# Crystals of space group P3m1: computed band gaps

Below are 11 crystals of space group P3m1 with their band gaps. The values were calculated with G0W0@PBE, using VASP. The geometries come from a prior relaxation with LDA. Unlike the other columns, the mean atomic mass follows directly from the formula.

\begin{tabular}{lrr}
\hline
crystal & mean atomic mass (u) & band gap (eV) \\
\hline
TiSi3C4 & 22.5 & 1.7 \\
GaAl3N4 & 25.8 & 5.0 \\
GaAlN2 & 31.2 & 4.5 \\
AlGa2N3 & 34.7 & 3.8 \\
GaAlP2 & 39.7 & 2.3 \\
Ga2InN3 & 49.4 & 1.2 \\
GaAlAs2 & 61.6 & 1.7 \\
MgZn2Se3 & 65.3 & 2.8 \\
YGaBiN3 & 68.3 & 0.7 \\
GaIn2AsP2 & 72.7 & 1.3 \\
GaAlSb2 & 85.1 & 0.9 \\
\hline
\end{tabular}

Of the crystals in the table, GaAl3N4 has the largest band gap, 5.0 eV, and YGaBiN3 the smallest band gap, 0.7 eV. In most cases, the crystal with the higher mean atomic mass has the smaller band gap. AlGa2N3 and TiSi3C4 go against this. The mean atomic mass of AlGa2N3 is higher (34.7 u against 22.5 u), but its band gap is larger (3.8 eV against 1.7 eV). Split the table by whether the crystals contain aluminium: the 6 that do average 3.0 eV in band gap, the others 1.5 eV. With one element replaced by the next down its group, the band gap falls throughout: GaAlN2 4.5 eV, GaAlP2 2.3 eV, GaAlAs2 1.7 eV, GaAlSb2 0.9 eV.